Table of densities of states near the Fermi level for crystals of space group C2/m that contain sulfur

In the unnamed code, we ran r2SCAN calculations on 7 crystals of space group C2/m that contain sulfur. The table holds the resulting densities of states near the Fermi level. The crystal structures were relaxed beforehand with rVV10, a different method from the one used for these calculations. The column with the mean atomic mass was not calculated in the simulations but taken from the formula of each crystal.

| crystal | mean atomic mass (u) | DOS within 0.2 eV of the Fermi level (states/eV per atom) |
|---|---|---|
| SiSI2 | 78 | 0.442 |
| HfVS4 | 60 | 0.338 |
| SiSCl2 | 33 | 0.187 |
| CrPS3 | 36 | 0.351 |
| VSnS4 | 50 | 0.473 |
| VMoS4 | 46 | 0.546 |
| SiSBr2 | 55 | 0.287 |

With 0.546 states/eV per atom, the density of states near the Fermi level of VMoS4 is the highest in this table. The density of states near the Fermi level of SiSCl2, 0.187 states/eV per atom, is the lowest. For these crystals, knowing the mean atomic mass tells you little about the density of states near the Fermi level.

The series SiSCl2 0.187 states/eV per atom, SiSBr2 0.287 states/eV per atom, SiSI2 0.442 states/eV per atom replaces one element by the next one down its group, and each replacement raises the density of states near the Fermi level. Among the crystals in the table, 3 contain vanadium. Their mean density of states near the Fermi level is 0.452 states/eV per atom, compared with 0.317 states/eV per atom for all others.